**Lattice parameter a and shear modulus of crystals of space group P-3m1**

The following table contains calculated lattice parameter a and shear modulus for 10 crystals of space group P-3m1. All calculations used PET-OMAD-S+D3(BJ) and were run in UPET 0.3.1.

```
crystal      a (Å)  shear modulus (GPa)
K2BaS2      4.7336                   13
BaAg2S2     4.2406                   19
BaNa2S2     4.4781                   21
LiGaSe2     3.6558                   25
W2TeSe3     3.2866                   47
YGaIn4N6    3.2572                   87
Sc2Ga3InN6  3.0918                  113
Y3Sc2InN6   3.3074                  119
Sc2Al3InN6  3.0206                  156
YSc2N3      3.2251                  156
```

The mean shear modulus is 126 GPa for the 5 crystals that contain nitrogen and 25 GPa for those that do not. In most cases, a crystal whose shear modulus is higher has a lattice parameter a that is smaller. A comparison of Y3Sc2InN6 and YGaIn4N6 runs against this tendency. Y3Sc2InN6 has the higher shear modulus of the two (119 GPa against 87 GPa), while its lattice parameter a (3.3074 Å) is larger than that of YGaIn4N6 (3.2572 Å).